Lattice parameter c, effective electron mass and mean nearest-neighbour distance in crystals of space group Cc that contain tellurium from calculations

I calculated the lattice parameter c, effective electron mass and mean nearest-neighbour distance of 7 crystals of space group Cc that contain tellurium with r2SCAN. The program used was VASP. The results are collected in the table. Unlike the other values, the mean atomic mass is not a result of the calculations. It is taken from the formula.

```
crystal,mean atomic mass (u),c (Å),electron mass (mₑ),mean nearest-neighbour distance (Å)
AlGaTeSeS,67.07,7.227,0.414,2.376
MgCd2TeS2,73.47,7.354,0.176,2.549
Ga2TeSeS,75.62,7.212,0.402,2.388
Li2SnTe3,85.90,7.724,0.591,2.739
Ga2Te2Se,94.72,7.191,0.295,2.478
Sb2TeSeS,96.43,7.967,0.345,2.591
Zn2Cd2SnTe5,111.23,7.599,0.289,2.721
```

Sb2TeSeS has a lattice parameter c of 7.967 Å. This is the largest lattice parameter c in the table. Ga2Te2Se has the smallest lattice parameter c, at 7.191 Å. When the lattice parameter c is larger, the mean nearest-neighbour distance is usually larger too.

Comparing AlGaTeSeS and Ga2Te2Se shows an exception. The lattice parameter c is larger for AlGaTeSeS (7.227 Å) than for Ga2Te2Se (7.191 Å). The mean nearest-neighbour distance, however, is smaller for AlGaTeSeS (2.376 Å) than for Ga2Te2Se (2.478 Å). Of the crystals in the table, 3 contain gallium. Their mean lattice parameter c is 7.210 Å. The mean lattice parameter c of all others is 7.661 Å.